This table brings together the electron affinity and ionisation energy of 13 films with (001) faces. The numbers come from calculations with PBE in Quantum ESPRESSO 7.5.

```
crystal          crystal structure                     film  electron affinity (eV)  ionisation energy (eV)
NaF(001)                 rock salt                    7.0 Å                   1.240                     6.8
Al2Ga2SiO8(001)               C2/m                   22.5 Å                   4.896                     6.6
Hg(001)                        bcc                    7.6 Å                   3.954                     5.3
TiO2(001)                     C2/m                    6.3 Å                   4.348                     6.9
KBr(001)                 rock salt                   16.8 Å                   1.668                     6.0
Ge(001)                    diamond          8.6 Å, H-capped                   3.754                     4.8
HfO2(001)                 I4_1/amd                    5.3 Å                   2.048                     5.9
Na2InCuP2(001)                   –   7 Å, Na at the surface                   2.126                     2.3
Li2CrO3(001)                  C2/c                    4.7 Å                   2.683                     3.4
ScN(001)                         –  14 Å, Sc at the surface                   3.557                     3.6
Na4IrO4(001)                  I4/m                    4.8 Å                   2.743                     3.6
SrTe2(001)                    Pa-3                    7.9 Å                   3.560                     5.1
RuP4(001)                      P-1                   11.7 Å                   4.722                     5.0
```

TiO2(001) stands out with the highest ionisation energy in the table (6.9 eV), and Na2InCuP2(001) has the lowest ionisation energy (2.3 eV). There is no clear link between the electron affinity and the ionisation energy in these results.